Calculated volume per atom and formation energy across crystals of space group P3m1

This table gives the volume per atom and formation energy of 15 crystals of space group P3m1. Every value was computed with rev-vdW-DF2 using Quantum ESPRESSO 7.5.

\begin{tabular}{lrr}
\hline
crystal & volume per atom (Å³) & formation energy (eV/atom) \\
\hline
Mo3Ge2Sn2C3 & 17.579 & 0.473 \\
Ga3In5Te8 & 33.910 & -0.288 \\
InGe2BiTe5 & 30.119 & -0.172 \\
Al2GaB3N6 & 8.320 & -0.442 \\
Ta3WTe6Se2 & 25.439 & -0.340 \\
Hf3TiTe6Se2 & 28.183 & -0.765 \\
In5Cu2Ag5 & 19.491 & 0.113 \\
HgGeSe & 25.821 & -0.121 \\
TiWMo2Te8 & 26.038 & -0.283 \\
Ta4WN4Cl4 & 17.345 & -0.555 \\
TaSi5Ge3C3 & 14.975 & 0.162 \\
CdPb2Br6 & 33.066 & -1.098 \\
Hf2TiTa2Se10 & 23.025 & -1.066 \\
GeBi3SbSe7 & 27.446 & -0.345 \\
WMo3Te3Se5 & 22.334 & -0.441 \\
\hline
\end{tabular}

Among all entries, Ga3In5Te8 shows the largest volume per atom (33.910 Å³) and Al2GaB3N6 the smallest (8.320 Å³). No clear relation between volume per atom and formation energy appears in this table.

Close in volume per atom, at 17.579 Å³ and 17.345 Å³, the crystals Mo3Ge2Sn2C3 and Ta4WN4Cl4 still differ markedly in formation energy, with 0.473 eV/atom and −0.555 eV/atom. Of the entries, 6 contain tellurium. Their mean volume per atom is 27.671 Å³, against 20.785 Å³ for the remainder.

Calculations like these say nothing about whether all the crystals can be made. Some of them exist only on paper.